Each row is one of 15 point defects in crystals that contain nickel. The change in volume per atom and density of states near the Fermi level come from calculations with PBEsol. The program was VASP.

| crystal | crystal structure | defect | change in volume (%) | DOS within 0.4 eV of the Fermi level (states/eV per atom) |
|---|---|---|---|---|
| Fe2CoNi | Pmmm | 25% Ru | 0.0 | 1.275 |
| CoNiCu | P3m1 | 11.1% Mn | 0.3 | 1.064 |
| ScNi2 | cubic Laves | Co-doped, cell of 24 atoms | -0.2 | 0.856 |
| NbAlNi2 | Heusler | Zr-doped, cell of 32 atoms | 0.8 | 0.699 |
| Zr2TiNiSi4 | Pm | 12.5% Ga | 1.1 | 0.536 |
| NiCu3 | Cu3Au type | 4.17% Mn | 0.5 | 0.499 |
| MnAl4Ni3 | P4/mmm | 6.25% Ge | 0.1 | 0.467 |
| NiPtSi | half-Heusler | Pd-doped, cell of 24 atoms | -0.1 | 0.443 |
| Al2Ni | CdI2 type | Ge-doped, cell of 27 atoms | 0.2 | 0.431 |
| Al2NiRu | Heusler | Si-doped, cell of 32 atoms | -0.4 | 0.399 |
| CoNi3Si4 | Pmn2_1 | 16.7% Ag | 4.6 | 0.280 |
| Co3NiSi8 | Pm-3m | Al-doped, cell of 24 atoms | 4.2 | 0.246 |
| NiSi2 | I4/mmm | Mn-doped, −0.75% biaxial strain in the (001) plane, cell of 24 atoms | -0.9 | 0.244 |
| CoNiSi4 | P4/mmm | 6.25% Ge | 1.0 | 0.198 |
| CoNi3Si8 | Pm-3m | 6.25% Al | 0.4 | 0.187 |

Fe2CoNi with 25% Ru has the highest density of states near the Fermi level in the table, at 1.275 states/eV per atom. CoNi3Si8 with 6.25% Al has the lowest density of states near the Fermi level, at 0.187 states/eV per atom. Knowing the change in volume per atom of a crystal here does not help to guess its density of states near the Fermi level.